This table collects calculated electron affinity, minimum direct gap and mean nearest-neighbour distance for 9 films that contain sulfur, obtained with PBE as implemented in VASP.

\begin{tabular}{lrrrrr}
\hline
crystal & crystal structure & film & electron affinity (eV) & minimum direct gap (eV) & mean nearest-neighbour distance (Å) \\
\hline
TaInS2O2(100) & Cmmm & 6.8 Å & 6.444 & 0.80 & 2.0771 \\
Pb5Se4S(010) & Immm & 12.4 Å & 3.449 & 1.07 & 2.8694 \\
ZnHgTeS(11-20) & P3m1 & 8.6 Å & 4.419 & 1.14 & 2.4413 \\
Mg3Zn3Se5S(010) & Cm & 18.5 Å & 4.005 & 1.96 & 2.4603 \\
Zn2CdS3(100) & Cmc2\_1 & 11.9 Å & 4.097 & 2.15 & 2.3486 \\
ZnS(10-10) & – & 10 Å, S at the surface & 3.757 & 2.24 & 2.2959 \\
La4S5O(010) & Cm & 8.6 Å & 2.071 & 2.39 & 2.6015 \\
Mg2SeS(11-20) & P3m1 & 12.5 Å & 3.334 & 2.99 & 2.4587 \\
MgS(001) & rock salt & 7.8 Å & 2.848 & 3.13 & 2.5609 \\
\hline
\end{tabular}

- There is a tendency for the electron affinity to be smaller where the mean nearest-neighbour distance is larger.
- For Pb5Se4S(010) and MgS(001), the tendency is reversed. Although Pb5Se4S(010) has the larger mean nearest-neighbour distance (2.8694 Å against 2.5609 Å), its electron affinity of 3.449 eV is larger than that of MgS(001), 2.848 eV.
- An exception of the same kind is ZnHgTeS(11-20) compared with ZnS(10-10). Here ZnHgTeS(11-20) has the larger mean nearest-neighbour distance (2.4413 Å against 2.2959 Å for ZnS(10-10)), and its electron affinity is nevertheless larger (4.419 eV against 3.757 eV).